The table below gives the Fermi velocity and lattice parameter a of 8 crystals with the hcp structure, calculated with AM05 in Quantum ESPRESSO.

```
crystal	mean Fermi velocity (×10⁵ m/s)	a (Å)
Sc	2.326	3.29
Ti	2.776	2.90
Pt	3.777	2.72
Ta	5.203	2.86
Mo	5.265	2.73
Bi	11.550	3.43
Au	12.958	2.86
Al	15.056	2.83
```

Of the crystals in the table, Bi has the largest lattice parameter a, at 3.43 Å, and Pt has the smallest lattice parameter a, at 2.72 Å. There is no evident connection between the Fermi velocity and the lattice parameter a among these crystals.